In the table below, 8 crystals that contain carbon are listed together with their longitudinal speed of sound, elastic constant C44 and mean nearest-neighbour distance, which were calculated with PBEsol using the unnamed plane-wave code.

<table>
<tr><th>crystal</th><th>structure</th><th>longitudinal speed of sound (km/s)</th><th>C44 (GPa)</th><th>mean nearest-neighbour distance (Å)</th></tr>
<tr><td>Zr2TlC</td><td>P6_3/mmc</td><td>5.1</td><td>68</td><td>2.5048</td></tr>
<tr><td>Zr2SnC</td><td>P6_3/mmc</td><td>5.9</td><td>100</td><td>2.4901</td></tr>
<tr><td>Zr2PC</td><td>P-3m1</td><td>6.6</td><td>62</td><td>2.4194</td></tr>
<tr><td>YGaCO</td><td>P6_3mc</td><td>7.0</td><td>88</td><td>2.0521</td></tr>
<tr><td>TaNbC2</td><td>P4/nmm</td><td>7.4</td><td>176</td><td>2.2123</td></tr>
<tr><td>Ti3Mo3C2O4</td><td>P-3m1</td><td>8.0</td><td>122</td><td>2.1610</td></tr>
<tr><td>TaNb3C4</td><td>R-3m</td><td>8.1</td><td>261</td><td>2.2197</td></tr>
<tr><td>Sc2AlC2</td><td>I4/mmm</td><td>8.7</td><td>83</td><td>2.0728</td></tr>
</table>

Of the crystals listed, Sc2AlC2 has the highest longitudinal speed of sound, at 8.7 km/s, and Zr2TlC the lowest, at 5.1 km/s. As a rule, the crystals with the larger mean nearest-neighbour distance are those with the lower longitudinal speed of sound. An exception is found in TaNb3C4 and YGaCO: TaNb3C4 has the larger mean nearest-neighbour distance of the two (2.2197 Å against 2.0521 Å), yet its longitudinal speed of sound is higher than that of YGaCO (8.1 km/s against 7.0 km/s). The mean longitudinal speed of sound is 5.9 km/s among the 3 crystals that contain zirconium and 7.8 km/s among those that do not.